**Calculated values: minimum optical phonon frequency, formation energy and maximum zone-centre phonon frequency without LO shift of crystals that contain scandium**

The table lists the minimum optical phonon frequency, formation energy and maximum zone-centre phonon frequency without LO shift of 15 crystals that contain scandium, calculated with PET-OMat-S in UPET 0.3.1.

```
crystal	min. optical phonon at Γ (cm⁻¹)	formation energy (eV/atom)	max. phonon at Γ, no LO shift (cm⁻¹)
Sc2AlInN4 (P3m1)	84.7	-1.139	707
Sc2Al3InN6 (C2/m)	-129.5	-1.041	719
Mg2ScTaS6 (Fm-3m)	-206.9	-0.710	481
Sc2GeTe2S2 (I-4m2)	-167.1	-0.958	260
Sc2AlInN4 (Cmmm)	125.3	-1.124	643
ScAl4GaN6 (Cm)	186.5	-1.323	730
Sc4AlIn2N7 (R3m)	67.5	-1.167	637
ScIn5N6 (P-4m2)	64.0	-0.245	585
Sc2Ga8Cu (P4/mmm)	64.9	-0.371	233
ScVInC (P-6m2)	56.0	-0.456	559
Y3ScRh4 (Im-3m)	75.2	-0.854	198
YScN2 (C2/m)	107.4	-1.822	594
Sc5In2N7 (I-4m2)	65.0	-1.176	639
Sc2TiNbAg4 (Pmm2)	51.6	0.021	208
Y4Sc3GaN8 (P2/m)	-72.1	-1.565	588
```

ScAl4GaN6 shows the highest maximum zone-centre phonon frequency without LO shift in the table (730 cm⁻¹), while Y3ScRh4 shows the lowest maximum zone-centre phonon frequency without LO shift (198 cm⁻¹). As the maximum zone-centre phonon frequency without LO shift increases, the formation energy tends to decrease. Sc2Al3InN6 has a higher maximum zone-centre phonon frequency without LO shift than Y4Sc3GaN8 (719 cm⁻¹ against 588 cm⁻¹), yet its formation energy is higher, at −1.041 eV/atom against −1.565 eV/atom. The mean maximum zone-centre phonon frequency without LO shift is 649 cm⁻¹ for the 9 crystals that contain nitrogen and 323 cm⁻¹ for all other crystals in the table. Imaginary phonon frequencies are listed as negative values in the table. Their presence shows that the structure is not stable in this form.